With r2SCAN in the unnamed plane-wave code, we calculate the mean nearest-neighbour distance, phonon-limited resistivity at 300 K and c-axis Drude plasma energy of 6 crystals that contain copper and list them below.

| crystal | mean nearest-neighbour distance (Å) | resistivity from phonons at 300 K (μΩ cm) | c-axis Drude plasma energy (eV) |
|---|---|---|---|
| Ga2Cu3Ag (P3m1) | 2.588 | 8 | 7.88 |
| TaCu2 (P6/mmm) | 2.500 | 12 | 7.50 |
| NiCu3 (I4/mmm) | 2.496 | 2 | 6.54 |
| CuPd3 (I4/mmm) | 2.691 | 15 | 4.19 |
| BaCuGe3 (I4mm) | 2.710 | 15 | 2.13 |
| BaCuSn3 (I4mm) | 2.862 | 17 | 2.13 |

On the whole, the crystals with the higher phonon-limited resistivity at 300 K also have the larger mean nearest-neighbour distance. TaCu2 and Ga2Cu3Ag break the tendency. The phonon-limited resistivity at 300 K is higher for TaCu2 (12 μΩ cm, against 8 μΩ cm), while the mean nearest-neighbour distance is smaller for TaCu2 (2.500 Å, against 2.588 Å).